**Calculated formation energy and density of crystals of space group R3m**

Here are 12 crystals of space group R3m with their formation energy and density. Every value was computed with PET-MAD-S 1.6, and the runs were done in UPET.

| crystal | formation energy (eV/atom) | density (g/cm³) |
|---|---|---|
| Ag3Pd3Sn2 | -0.263 | 10.6 |
| Cd3PbTe2Se2 | -0.535 | 7.3 |
| Hg2PBr | -0.181 | 7.1 |
| GaIn3Sb3P | -0.228 | 5.4 |
| B2SbN | 0.737 | 5.3 |
| Si7Pb3 | 0.368 | 5.2 |
| Al3Ga4As4N3 | -0.352 | 4.8 |
| Zn4CdSe2S3 | -0.903 | 4.7 |
| Si4Ge2SnC3 | 0.312 | 4.5 |
| CdSnS2 | -0.490 | 4.2 |
| VSiC2 | -0.085 | 3.9 |
| Mg5TeS4 | -1.518 | 2.5 |

The formation energy spans from -1.518 eV/atom for Mg5TeS4 up to 0.737 eV/atom for B2SbN. Across this set, knowing the density of a crystal says little about its formation energy. Splitting the table helps here: crystals that contain sulfur (3 of them) average -0.970 eV/atom in formation energy, the remaining ones -0.025 eV/atom.